**Films that contain silicon: calculated mean nearest-neighbour distance, work function and density of states near the Fermi level**

Listed below are 11 films that contain silicon, each with its mean nearest-neighbour distance, work function and density of states near the Fermi level as calculated with PBEsol in the unnamed plane-wave code.

```
crystal           crystal structure                     film  mean nearest-neighbour distance (Å)  work function (eV)  DOS within 0.2 eV of the Fermi level (states/eV per atom)
Ni8PtSi2Ge(010)                   –  10 Å, Pt at the surface                                 2.31               4.996                                                       0.74
Co5Si3Ge2(101)               P4/mmm                   10.8 Å                                 2.31               4.858                                                       0.62
PtSi(001)                      Pnma                   14.8 Å                                 2.41               4.791                                                       0.34
Ni3Si(311)               Cu3Au type                    7.3 Å                                 2.32               4.774                                                       0.94
Si2GeSnC2(100)                 Imm2                    7.8 Å                                 2.01               4.622                                                       0.16
Co2Si(100)                     Pnma                    7.2 Å                                 2.27               4.549                                                       1.14
WSi2(001)                         –   8 Å, Si at the surface                                 2.55               4.533                                                       0.58
AgIrSi2(100)                 Pmn2_1                    5.4 Å                                 2.36               4.458                                                       0.40
Hf3Ta2NbSi4(100)                  –  14 Å, Nb at the surface                                 2.56               4.333                                                       0.74
ThGaSi(100)                   I-4m2                    6.2 Å                                 2.64               3.845                                                       0.63
BaSi(100)                      Cmcm                    4.9 Å                                 2.76               2.276                                                       1.00
```

Within this set, knowing the work function gives no clear indication of the density of states near the Fermi level.